A table of electron affinity and minimum direct gap for films that contain silicon

The electron affinity and minimum direct gap of 7 films that contain silicon were calculated with PW91 in GPAW 26.7.0, and the results are collected in the following table. We start from structures that had already been relaxed with PBEsol.

| crystal | crystal structure | film | electron affinity (eV) | minimum direct gap (eV) |
|---|---|---|---|---|
| Si5Sn(010) | Imm2 | 17.8 Å, H-capped | 3.82 | 0.52 |
| Si3Ge2Sn(010) | Imm2 | 4.0 Å, H-capped | 3.29 | 1.52 |
| SnSiO4(010) | Cmmm | 16.1 Å | 5.68 | 1.44 |
| TiSiC2(11-20) | P3m1 | 4.9 Å | 3.84 | 0.55 |
| SiO2(0001) | P3_221 | 12.7 Å | 4.54 | 3.92 |
| Si7C(010) | Cm | 3.6 Å | 4.31 | 0.86 |
| Si2GeC(100) | Pmn2_1 | 10.2 Å | 4.59 | 0.73 |

No clear connection between the electron affinity and the minimum direct gap can be read from these values.